# Calculated minimum direct gap and effective hole mass for crystals that contain sulfur

We calculate the minimum direct gap and effective hole mass of 6 crystals that contain sulfur with optB88-vdW, running CP2K 2026.2, and collect the results in this table. We take the crystal structures from relaxations carried out with rev-vdW-DF2. The calculations do not produce the mean atomic mass. We compute it from the formula.

| crystal | structure | minimum direct gap (eV) | mean atomic mass (u) | hole mass (mₑ) |
|---|---|---|---|---|
| ZrSn4Se2S8 | P3m1 | 1.02 | 65.37 | 0.594 |
| W2SeS3 | Cm | 1.54 | 90.47 | 0.735 |
| W4SeS7 | P3m1 | 1.28 | 86.56 | 0.912 |
| Sn2SeS3 | P3m1 | 1.04 | 68.76 | 0.599 |
| Zr2SeS3 | P3m1 | 0.96 | 59.60 | 0.310 |
| W3MoSe7S | P3m1 | 1.14 | 102.69 | 1.008 |

Zr2SeS3 shows the smallest effective hole mass (0.310 mₑ), while W3MoSe7S shows the largest (1.008 mₑ). A larger effective hole mass generally goes with a higher mean atomic mass in this table. W4SeS7 breaks the pattern relative to W2SeS3. Its effective hole mass is larger (0.912 mₑ against 0.735 mₑ), while its mean atomic mass is lower (86.56 u against 90.47 u). Averaged over the 3 crystals that contain tungsten, the effective hole mass comes to 0.885 mₑ. The other crystals give a mean of 0.501 mₑ.